For 13 crystals that contain aluminium, the table gives Poisson's ratio and longitudinal speed of sound. The values come from GFN1-xTB calculations that I run in tblite 0.8.0. The mean atomic mass is taken from the formula, not from the calculations.

```
crystal             Poisson's ratio  longitudinal speed of sound (km/s)  mean atomic mass (u)
AlPd7 (Fm-3m)                  0.43                                 4.0                    96
AlIn6As2P5 (R3m)               0.35                                 4.4                    73
Al5InAs4P2 (Pmm2)              0.33                                 5.2                    51
Al2Ga2SbAs3 (Pmm2)             0.31                                 4.5                    67
Al4SbP3 (P-43m)                0.31                                 6.1                    40
Al8As4P3N (R3m)                0.31                                 5.8                    39
Al4Ga2As5P (P3m1)              0.29                                 5.1                    54
Al2Ga2InP5 (Imm2)              0.29                                 5.9                    46
Al3AsP2 (P-4m2)                0.29                                 6.4                    36
AlGa2As3 (Cc)                  0.28                                 4.6                    65
Al2Ga3InP6 (Cm)                0.28                                 5.9                    47
Al5GaAs2P4 (Cm)                0.28                                 6.1                    40
Al6GaBP8 (P1)                  0.28                                 7.1                    31
```

I see a tendency for the longitudinal speed of sound to be lower in crystals whose mean atomic mass is higher. Against this tendency, Al4SbP3 has a higher mean atomic mass than Al8As4P3N (40 u against 39 u) and yet a higher longitudinal speed of sound (6.1 km/s against 5.8 km/s). The mean longitudinal speed of sound is 5.8 km/s among the crystals that contain phosphorus (there are 10) and 4.4 km/s among the others. Whether all of these crystals can be made is not something these calculations show, and some exist only on paper.